Table of calculated work function, density of states near the Fermi level and maximum atomic spin moment for films with (001) faces

Listed below are 8 films with (001) faces together with their work function, density of states near the Fermi level and maximum atomic spin moment. Each value is the result of an r2SCAN calculation performed in VASP 6.6.1. The atomic positions and cell parameters were fixed at the result of a preceding relaxation with PBE.

```json
[
  {"crystal": "VO2(001)", "crystal structure": "rutile", "film": "7.1 Å", "work function (eV)": 5.222, "DOS within 0.2 eV of the Fermi level (states/eV per atom)": 0.34, "max. spin moment of an atom (μB)": 1.1},
  {"crystal": "Co3Cu2(001)", "crystal structure": "Immm", "film": "19.0 Å", "work function (eV)": 4.502, "DOS within 0.2 eV of the Fermi level (states/eV per atom)": 0.81, "max. spin moment of an atom (μB)": 1.9},
  {"crystal": "Co5Ru(001)", "crystal structure": "P2/m", "film": "18.6 Å", "work function (eV)": 5.084, "DOS within 0.2 eV of the Fermi level (states/eV per atom)": 0.79, "max. spin moment of an atom (μB)": 2.0},
  {"crystal": "Sr2CrO4(001)", "crystal structure": "I4/mmm", "film": "19.1 Å", "work function (eV)": 3.156, "DOS within 0.2 eV of the Fermi level (states/eV per atom)": 0.46, "max. spin moment of an atom (μB)": 2.0},
  {"crystal": "Co3Ir2(001)", "crystal structure": "Immm", "film": "6.5 Å", "work function (eV)": 4.905, "DOS within 0.2 eV of the Fermi level (states/eV per atom)": 1.21, "max. spin moment of an atom (μB)": 2.1},
  {"crystal": "Fe(001)", "crystal structure": "bcc", "film": "11.3 Å", "work function (eV)": 3.760, "DOS within 0.2 eV of the Fermi level (states/eV per atom)": 0.60, "max. spin moment of an atom (μB)": 3.2},
  {"crystal": "Mn2As(001)", "crystal structure": "P4/nmm", "film": "6.3 Å", "work function (eV)": 3.742, "DOS within 0.2 eV of the Fermi level (states/eV per atom)": 0.56, "max. spin moment of an atom (μB)": 3.9},
  {"crystal": "Cs2Mo(001)", "crystal structure": "Pnma", "film": "12.6 Å", "work function (eV)": 1.842, "DOS within 0.2 eV of the Fermi level (states/eV per atom)": 0.68, "max. spin moment of an atom (μB)": 4.0}
]
```

Crystals with a larger maximum atomic spin moment tend to have a smaller work function, although the relation is not strict. One departure from the trend concerns Fe(001) and Sr2CrO4(001). With a maximum atomic spin moment of 3.2 μB, Fe(001) lies above Sr2CrO4(001) at 2.0 μB, but its work function, 3.760 eV, is larger than that of Sr2CrO4(001), 3.156 eV. The largest work function in the table belongs to VO2(001) (5.222 eV), the smallest to Cs2Mo(001) (1.842 eV).